We look at the density and lattice parameter a of 13 crystals of space group P-4m2 that contain cobalt. The numbers are calculated, not measured. The method is MACE-MPA-0, and the program is MACE 0.3.16. The mean atomic mass follows from the formula, not from the calculations.

```
crystal      mean atomic mass (u)  density (g/cm³)  a (Å)
Mg2Co3Ni3C2                    43             6.50  3.787
Mg2Co3Cu3C2                    44             6.52  3.816
Nb2Al3Co3                      55             6.65  3.750
V3Fe3Co2                       55             7.61  4.038
Mg2Co3Pd3C2                    57             7.67  3.950
TiFe2Co2Ni7                    57             8.34  3.598
Fe3Co2Cu7                      61             8.46  3.666
TiCo8Mo3                       67             9.16  4.698
FeCo3Ni3Ru                     64             9.19  3.588
Nb3Co8Mo                       71             9.29  4.742
TiCo3Rh3Mo                     79             9.89  3.764
FeCo3Cu3W                      76            10.66  3.616
Mg2Co3Pt3C2                    83            11.05  3.963
```

The range of the lattice parameter a runs from 3.588 Å for FeCo3Ni3Ru to 4.742 Å for Nb3Co8Mo. For these crystals, the mean atomic mass and the lattice parameter a appear unrelated. Down one group, in the series Mg2Co3Ni3C2 3.787 Å, Mg2Co3Pd3C2 3.950 Å, Mg2Co3Pt3C2 3.963 Å, the lattice parameter a increases steadily.